### Elastic constant C13, Young's modulus and minimum direct gap of crystals of two elements

The table below lists the elastic constant C13, Young's modulus and minimum direct gap of 6 crystals of two elements, all calculated with PBEsol in VASP 6.6.1.

```
crystal	C13 (GPa)	Young's modulus (GPa)	minimum direct gap (eV)
AuCl (I4_1/amd)	14.7	8.9	1.4
MgH2 (rutile)	31.6	81.2	4.4
Ca3Bi2 (P-3m1)	27.4	37.7	0.4
SiC5 (P-3m1)	90.7	686.6	2.6
Ca3Sb2 (P-3m1)	29.2	43.1	0.9
In2Te5 (I4/m)	8.4	36.4	0.8
```

There is a general tendency for the elastic constant C13 to be higher where the minimum direct gap is larger. One deviation concerns AuCl and Ca3Bi2, where the minimum direct gap is larger for AuCl (1.4 eV, compared with 0.4 eV for Ca3Bi2) but the elastic constant C13 of AuCl (14.7 GPa) is lower than that of Ca3Bi2 (27.4 GPa). At the upper end of the range of minimum direct gap lies MgH2 with 4.4 eV, and at the lower end Ca3Bi2 with 0.4 eV.